The table lists density and volume per atom for 20 crystals that contain carbon. I calculated every value with SevenNet-0, running SevenNet.

```
crystal              density (g/cm³)  volume per atom (Å³)
NiCO3 (R-3c)                     4.3                   9.3
SnC3O8 (C2)                      4.0                   9.9
NbWC2 (R-3m)                    11.4                  11.0
CaFeCO2 (P4/mmm)                 4.2                  11.0
ZrSi7C8 (P3m1)                   3.6                  11.2
Sc3FeC4 (Immm)                   4.4                  11.2
Mn3Zn2Cr3C2 (P-4m2)              6.8                  11.5
TiC (P6_3mc)                     4.2                  12.0
Zr2HfCN2 (I4mm)                  9.0                  12.4
Ti4CO (I4_1md)                   4.8                  12.7
ScHf2C3 (P-3m1)                  9.5                  12.8
Mo4BP2C (P-3m1)                  7.6                  12.9
SiGeSnC3 (Cm)                    5.4                  13.1
SiGe5Sn3C9 (P31m)                5.9                  13.5
KB2C6 (Amm2)                     1.7                  14.1
HfSi5Ge2C4 (P3m1)                5.0                  14.2
Si3C (R-3m)                      2.8                  14.3
Sc2Al3Mo4C3 (Cmcm)               5.7                  14.4
Sc3C2I (P-3m1)                   4.7                  16.7
Ge2Sn2Pb3C3 (R3m)                7.7                  22.3
```

The volume per atom and the density don't seem to be related in any clear way here. Keep in mind that density is just the mean atomic mass over the volume per atom. In u and Å³, a factor of 1.6605 turns that into g/cm³. Taking the 3 crystals that contain hafnium, the mean density is 7.8 g/cm³, against 5.2 g/cm³ for the rest.